The following table gathers calculated formation energy, density of states near the Fermi level and volume per atom for 8 crystals that contain indium. The calculations were performed in Quantum ESPRESSO 7.5 at the PBE level.

```
crystal  structure  formation energy (eV/atom)  DOS within 0.2 eV of the Fermi level (states/eV per atom)  volume per atom (Å³)
InTl          R-3m                        0.02                                                       0.51                29.180
LiInSe      P4/mmm                       -0.51                                                       0.36                25.893
In4Cu         Ccce                        0.02                                                       0.38                24.022
InAgSe2     P4/mmm                       -0.28                                                       0.42                22.987
In2PN          R3m                        0.10                                                       0.12                21.054
InCu2Sb      P-6m2                       -0.02                                                       0.32                19.254
In3Ni2       P-3m1                       -0.16                                                       0.34                18.293
Zn2InN        Cmcm                        0.21                                                       0.23                16.841
```

The volume per atom is largest for InTl, with 29.180 Å³, and smallest for Zn2InN, with 16.841 Å³. There is a general tendency for the volume per atom to be larger in those crystals whose density of states near the Fermi level is higher. Compare InAgSe2 with LiInSe. With 0.42 states/eV per atom against 0.36 states/eV per atom, InAgSe2 has a higher density of states near the Fermi level, yet its volume per atom of 22.987 Å³ is smaller than the 25.893 Å³ of LiInSe.